For 9 crystals of three elements, the table gives the volume per atom, Young's modulus and bulk modulus as obtained from PBEsol calculations carried out with VASP.

```
crystal           volume per atom (Å³)  Young's modulus (GPa)  bulk modulus (GPa)
Pb5TeSe4 (R-3m)                  29.35                   74.5                51.8
GaIn4P5 (Imm2)                   24.25                   90.7                69.4
ScIrSi3 (I4mm)                   16.08                  113.7               138.9
RbNbO3 (Amm2)                    13.44                  132.7               106.9
TiZnN2 (I-42d)                   11.83                  156.1               171.0
Y4InCu3 (Im-3m)                  21.81                   96.9                72.5
TaNbMo2 (Cmmm)                   16.32                  219.0               238.0
Al2CoPt (P4/mmm)                 12.83                  183.6               194.2
ZrTiO4 (R-3m)                     9.99                  263.7               259.1
```

The Young's modulus and the bulk modulus go roughly hand in hand: a higher Young's modulus usually comes with a higher bulk modulus. RbNbO3 and ScIrSi3 go against this trend. RbNbO3 has the higher Young's modulus of the two (132.7 GPa against 113.7 GPa), yet its bulk modulus, 106.9 GPa, is lower than that of ScIrSi3, 138.9 GPa. Of the crystals listed, ZrTiO4 has the highest bulk modulus, 259.1 GPa, and Pb5TeSe4 the lowest, 51.8 GPa.